**Crystals of space group Cmcm that contain oxygen: mean nearest-neighbour distance, band gap and net spin moment per atom**

Here are 11 crystals of space group Cmcm that contain oxygen, each with its mean nearest-neighbour distance, band gap and net spin moment per atom. The numbers come from calculations with PBEsol, run in VASP.

| crystal | mean nearest-neighbour distance (Å) | band gap (eV) | net moment per atom (μB) |
|---|---|---|---|
| FePO4 | 1.6030 | 0.0 | 0.8 |
| VPO4 | 1.6074 | 0.0 | 0.3 |
| MnHO2 | 1.5880 | 0.0 | 1.0 |
| Ni4O5 | 1.9124 | 0.0 | 0.1 |
| MgCdNiO3 | 2.0301 | 0.0 | 0.3 |
| FeAsO4 | 1.7455 | 0.0 | 0.8 |
| SrNiO2 | 2.0154 | 0.0 | 0.1 |
| NiO | 2.0629 | 0.0 | 0.0 |
| K2FeO3 | 2.0362 | 0.4 | 0.0 |
| Na2FeO4 | 1.8453 | 0.5 | 0.3 |
| CrPO4 | 1.6070 | 0.7 | 0.5 |

The mean nearest-neighbour distance spans a range from 1.5880 Å for MnHO2 to 2.0629 Å for NiO. In most cases, the crystals with the larger net spin moment per atom show the smaller mean nearest-neighbour distance. MgCdNiO3 and Ni4O5 go against this tendency. MgCdNiO3 has the larger net spin moment per atom, 0.3 μB against 0.1 μB. Yet its mean nearest-neighbour distance is larger, 2.0301 Å against 1.9124 Å.